### Band gaps of crystals of four elements

Using LDA in Quantum ESPRESSO, we calculated the band gaps of 9 crystals of four elements, and the results are listed below. For mean atomic mass, the formula is all that is needed, so this column is not a calculated property.

```
crystal               band gap (eV)  mean atomic mass (u)
Rb4Ca3CdCl12 (Im-3m)           4.37                    50
BaSrPt2As2 (P-6m2)             0.00                   127
HfTiSn2O6 (Fm-3m)              1.73                    56
Ba2TiSnO6 (P4mm)               2.67                    54
ZrTiNi2Si4 (Pm)                0.00                    46
Ti3V2C2N3 (R3m)                0.00                    31
Au2HgSiTe4 (I-42m)             0.00                   142
Y2Ti2S2O5 (I4/mmm)             0.57                    38
BaCaZr2O6 (Pm)                 3.05                    46
```

There is no obvious link between mean atomic mass and band gap among these crystals.